Listed below are 10 crystals of three elements with their density, formation energy and mean nearest-neighbour distance, as obtained from SevenNet-l3i5 calculations in SevenNet. The column for the mean atomic mass is derived from the chemical formula of each crystal.

| crystal | structure | density (g/cm³) | formation energy (eV/atom) | mean nearest-neighbour distance (Å) | mean atomic mass (u) |
|---|---|---|---|---|---|
| SrHg2Si2 | Imm2 | 7.754 | -0.15 | 2.676 | 108.99 |
| MgSnN2 | P3m1 | 4.895 | -0.28 | 2.072 | 42.76 |
| LaInCu2 | Heusler | 7.746 | -0.29 | 2.982 | 95.21 |
| CoRu2Si6 | P-3m1 | 5.614 | -0.41 | 2.359 | 47.73 |
| HfSn3Se8 | I-42m | 6.161 | -0.41 | 2.673 | 97.20 |
| LiMnAs | P4/nmm | 5.146 | -0.45 | 2.501 | 45.60 |
| Rh3Sn2S2 | R-3m | 7.946 | -0.50 | 2.471 | 87.18 |
| YGaPt | P-62m | 9.789 | -1.10 | 2.794 | 117.90 |
| BiAsO4 | I4_1/a | 7.346 | -1.30 | 1.852 | 57.98 |
| HfPbO3 | I4/m | 8.111 | -2.52 | 2.035 | 86.74 |

A tendency is seen for the mean atomic mass to be higher where the mean nearest-neighbour distance is larger. Against this tendency, the mean atomic mass of LiMnAs (45.60 u) is lower than that of HfPbO3 (86.74 u), even though the mean nearest-neighbour distance of LiMnAs (2.501 Å) is larger than that of HfPbO3 (2.035 Å). The mean nearest-neighbour distance ranges from 1.852 Å for BiAsO4 to 2.982 Å for LaInCu2.